This table reports calculated ionisation energy and electron affinity for 13 films that contain oxygen. All values come from vdW-DF-cx calculations performed in SIESTA.

| crystal | crystal structure | film | ionisation energy (eV) | electron affinity (eV) |
|---|---|---|---|---|
| TiO2(100) | C2/m | 11.8 Å | 7.5 | 4.719 |
| ZrO2(010) | P2_1/c | 5.2 Å | 3.7 | 1.300 |
| ZnO(001) | rock salt | 10.7 Å | 4.9 | 3.898 |
| Ta2O5(010) | Cmmm | 19.5 Å | 5.5 | 4.621 |
| ZnWO4(010) | P2/c | 5.8 Å | 7.4 | 3.948 |
| Ba2SnO4(001) | I4/mmm | 13.3 Å | 3.5 | 1.096 |
| SiGeO4(010) | Cmmm | 12.4 Å | 7.8 | 5.975 |
| GeO2(100) | P4_32_12 | 10.0 Å | 8.4 | 5.516 |
| Sr2ZnCu2S2O2(100) | I4/mmm | 7.9 Å | 4.0 | 2.909 |
| SnO2(001) | rutile | 8.0 Å | 6.4 | 6.159 |
| Al2CuAgO4(11-20) | P-6m2 | 7.3 Å | 4.8 | 3.708 |
| HfO2(100) | P4_2/nmc | 8.9 Å | 5.1 | 1.754 |
| MgO(001) | rock salt | 6.3 Å | 5.1 | 1.377 |

On the whole, a larger electron affinity is accompanied by a higher ionisation energy. An exception is Al2CuAgO4(11-20). Its electron affinity (3.708 eV) is larger than that of MgO(001) (1.377 eV), yet its ionisation energy, 4.8 eV, is lower than the 5.1 eV of MgO(001). A comparison of ZnO(001) and ZnWO4(010) shows that a nearly equal electron affinity (3.898 eV, 3.948 eV) can go with a clearly different ionisation energy (4.9 eV, 7.4 eV). Of all entries, SnO2(001) has the largest electron affinity and Ba2SnO4(001) the smallest electron affinity, at 6.159 eV and 1.096 eV respectively.